For 8 crystals that contain selenium, formation energy, band gap, mean nearest-neighbour distance and density were calculated with rev-vdW-DF2 in VASP 6.6.1 and are tabulated below.

| crystal | structure | formation energy (eV/atom) | band gap (eV) | mean nearest-neighbour distance (Å) | density (g/cm³) |
|---|---|---|---|---|---|
| TaSnTe3Se | P3m1 | −0.16 | 0.00 | 2.8598 | 7.499 |
| CoBi2Se4 | R-3m | −0.22 | 0.00 | 2.7063 | 7.758 |
| PdPtSe2S2 | P-1 | −0.30 | 0.27 | 2.3080 | 6.860 |
| Sn3Se5S | P3m1 | −0.36 | 0.42 | 2.7161 | 5.619 |
| Sn3Pb5TeSe7 | Pm | −0.50 | 0.24 | 2.9857 | 7.339 |
| TiSn4Se2S8 | P3m1 | −0.64 | 0.22 | 2.5839 | 4.531 |
| Ta2NbReSe8 | P3m1 | −0.65 | 0.00 | 2.5846 | 8.146 |
| TaWMo2Se8 | Pmm2 | −0.68 | 0.00 | 2.5527 | 7.895 |

For the 3 entries that contain sulfur, the mean band gap comes to 0.30 eV, compared with 0.05 eV for the rest. Where the density is higher, the band gap is usually smaller. One case against the tendency is PdPtSe2S2 versus TiSn4Se2S8: density 6.860 g/cm³ against 4.531 g/cm³, but band gap 0.27 eV against 0.22 eV, so the band gap of PdPtSe2S2 is larger.